Using SIESTA 5.4.2, the Fermi velocities of 6 crystals that contain silicon were calculated with PBEsol. The results are tabulated below. The geometries used here were obtained from an earlier relaxation with LDA. The mean atomic mass was obtained from the formula, not from the calculations.

| crystal | structure | mean atomic mass (u) | mean Fermi velocity (×10⁵ m/s) |
|---|---|---|---|
| SrCuAgSi | R3m | 71.78 | 7.36 |
| CaHfSi2 | Amm2 | 68.68 | 4.71 |
| TiTaSi2 | Cmmm | 71.25 | 4.62 |
| HfTiSi2 | Cmmm | 70.63 | 4.30 |
| ZrTiSi2 | Cmmm | 48.82 | 4.13 |
| MnFe2Si | Heusler | 48.68 | 1.35 |

- At the top of the range in Fermi velocity stands SrCuAgSi with 7.36 ×10⁵ m/s. At the bottom stands MnFe2Si with 1.35 ×10⁵ m/s.
- In general, the mean atomic mass is higher where the Fermi velocity is higher.
- One exception is given by CaHfSi2 and TiTaSi2, with values of Fermi velocity of 4.71 ×10⁵ m/s and 4.62 ×10⁵ m/s and values of mean atomic mass of 68.68 u and 71.25 u. Here the crystal with the higher Fermi velocity, CaHfSi2, has the lower mean atomic mass.